The table below gives calculated values of the lattice parameter b, mean nearest-neighbour distance and formation energy for 8 crystals of space group Cmmm that contain rhodium. All calculations used PBE as implemented in CP2K 2026.2.

```json
[
  {"crystal": "YNi2Rh3", "b (Å)": 8.99, "mean nearest-neighbour distance (Å)": 2.581, "formation energy (eV/atom)": -0.32},
  {"crystal": "TaAl8CuRh2", "b (Å)": 8.90, "mean nearest-neighbour distance (Å)": 2.593, "formation energy (eV/atom)": -0.29},
  {"crystal": "TiAl8CuRh2", "b (Å)": 8.87, "mean nearest-neighbour distance (Å)": 2.588, "formation energy (eV/atom)": -0.35},
  {"crystal": "NbAl8CuRh2", "b (Å)": 8.86, "mean nearest-neighbour distance (Å)": 2.593, "formation energy (eV/atom)": -0.31},
  {"crystal": "YNiRh4", "b (Å)": 8.72, "mean nearest-neighbour distance (Å)": 2.615, "formation energy (eV/atom)": -0.32},
  {"crystal": "Al4CuRh", "b (Å)": 8.55, "mean nearest-neighbour distance (Å)": 2.542, "formation energy (eV/atom)": -0.33},
  {"crystal": "Al8CoCuRh2", "b (Å)": 8.51, "mean nearest-neighbour distance (Å)": 2.501, "formation energy (eV/atom)": -0.44},
  {"crystal": "RhIr3O8", "b (Å)": 6.42, "mean nearest-neighbour distance (Å)": 1.970, "formation energy (eV/atom)": -0.82}
]
```

There is a clear tendency for the lattice parameter b to be larger in crystals whose formation energy is higher. Exceptions do occur. YNiRh4 has a higher formation energy than TiAl8CuRh2 (-0.32 eV/atom against -0.35 eV/atom), yet its lattice parameter b is smaller (8.72 Å against 8.87 Å). At 8.99 Å, the lattice parameter b of YNi2Rh3 is the largest in the table. That of RhIr3O8, 6.42 Å, is the smallest.